This table gives calculated maximum shift of a host atom and defect formation energy of 15 hydrogen interstitials. The calculations were done with PBEsol in VASP.

| crystal | crystal structure | defect | max. shift of a host atom (Å) | defect formation energy (eV) |
|---|---|---|---|---|
| NbO2 | I4_1/a | H interstitial, cell of 25 atoms | 0.36 | 0.8 |
| ZrHfSe2O2 | Pmm2 | H interstitial, cell of 25 atoms | 0.58 | -0.3 |
| In2SiGeO7 | Cm | H interstitial, cell of 34 atoms | 0.89 | 0.7 |
| Mg3ZnO4 | R-3m | H interstitial, cell of 33 atoms | 0.38 | 2.9 |
| MgZnSe2 | P3m1 | H interstitial, cell of 37 atoms | 0.11 | 1.9 |
| Pd2Si | P-62m | H interstitial, cell of 28 atoms | 0.20 | 0.6 |
| Al3As2P | I-4m2 | H interstitial, cell of 31 atoms | 1.02 | 1.8 |
| ZrHfGe2O8 | I-4 | H interstitial, cell of 25 atoms | 0.27 | 2.4 |
| NiS | P4_2/mmc | H interstitial, cell of 33 atoms | 0.14 | -0.2 |
| Al2SbAs | P-4m2 | H interstitial, cell of 33 atoms | 0.49 | 1.6 |
| CrO2 | P4_2/mnm | H interstitial, cell of 25 atoms | 0.26 | -0.7 |
| HfTiN2 | P-6m2 | H interstitial, cell of 37 atoms | 0.05 | 0.7 |
| Sc2Ni2SnTe | R3m | H interstitial, cell of 25 atoms | 0.09 | 0.4 |
| GaAlP2 | P-4m2 | H interstitial, cell of 33 atoms | 0.88 | 1.8 |
| IrO2 | P4_2/mnm | H interstitial, cell of 25 atoms | 0.30 | 0.1 |

The largest maximum shift of a host atom belongs to the H interstitial in Al3As2P with 1.02 Å, the smallest maximum shift of a host atom to the H interstitial in HfTiN2 with 0.05 Å. The table shows no clear relation between defect formation energy and maximum shift of a host atom. Crystals that contain aluminium, 3 in number, average 0.80 Å in maximum shift of a host atom, compared with 0.30 Å for the rest.

Only neutral defects are considered, and the reference for exchanged atoms is the pure elements.